**Table of minimum direct gap, effective hole mass and effective electron mass for crystals that contain sulfur**

The following minimum direct gap, effective hole mass and effective electron mass of 9 crystals that contain sulfur come from calculations I ran in FLEUR with LDA (VWN). Structural relaxation was done separately, with r2SCAN+D3(BJ), before these runs. The mean atomic mass column comes from the formula alone, not from the calculations.

\begin{tabular}{lrrrr}
\hline
crystal & minimum direct gap (eV) & mean atomic mass (u) & hole mass (mₑ) & electron mass (mₑ) \\
\hline
Zr2HfSe3S3 (P3m1) & 1.138 & 77 & 0.275 & 0.538 \\
HfTiS4 (P3m1) & 0.419 & 59 & 0.619 & 0.980 \\
WS2 (P6\_3/mmc) & 1.746 & 83 & 0.675 & 0.522 \\
HfS2 (CdI2 type) & 1.706 & 81 & 0.720 & 0.553 \\
ZrS2 (CdI2 type) & 1.386 & 52 & 0.732 & 0.586 \\
ZrHfS4 (P3m1) & 1.447 & 66 & 0.754 & 0.670 \\
WMoSe2S2 (Cm) & 1.320 & 84 & 0.871 & 0.570 \\
Bi2TeS2 (R-3m) & 1.052 & 122 & 0.967 & 0.160 \\
HfPtS4 (P3m1) & 1.334 & 84 & 1.143 & 0.540 \\
\hline
\end{tabular}

The effective electron mass and the minimum direct gap do not follow each other in any clear way here. Of all entries, WS2 shows the largest minimum direct gap (1.746 eV) and HfTiS4 the smallest (0.419 eV).